Crystals that contain gallium: minimum direct gap and Poisson's ratio

The following table holds calculated values. It gives the minimum direct gap and Poisson's ratio for 11 crystals that contain gallium. The calculations used PBEsol in VASP 6.6.1.

| crystal | structure | minimum direct gap (eV) | Poisson's ratio |
|---|---|---|---|
| YGa2InN4 | P2/m | 0.3 | 0.345 |
| ScGaN2 | Cm | 0.8 | 0.323 |
| Mg2GaIn3O8 | R-3m | 2.0 | 0.313 |
| Y2ScGaN4 | R-3m | 1.3 | 0.300 |
| GaInCdSe4 | P222 | 0.8 | 0.299 |
| Al2GaP2N | Imm2 | 0.8 | 0.280 |
| Ga2In3AsP4 | Imm2 | 0.5 | 0.276 |
| Al2Ga2PN3 | Pm | 0.3 | 0.267 |
| Al2Ga3AsP4 | Cm | 1.7 | 0.257 |
| YAl2GaN4 | C2/m | 2.0 | 0.250 |
| Sc3GaN4 | Pmmm | 0.4 | 0.229 |

- The Poisson's ratio ranges from 0.229 for Sc3GaN4 to 0.345 for YGa2InN4.
- The minimum direct gap does not follow the Poisson's ratio in any clear way here.
- Of the crystals in the table, 4 contain indium. For these, the Poisson's ratio averages 0.308. For the rest, it averages 0.272.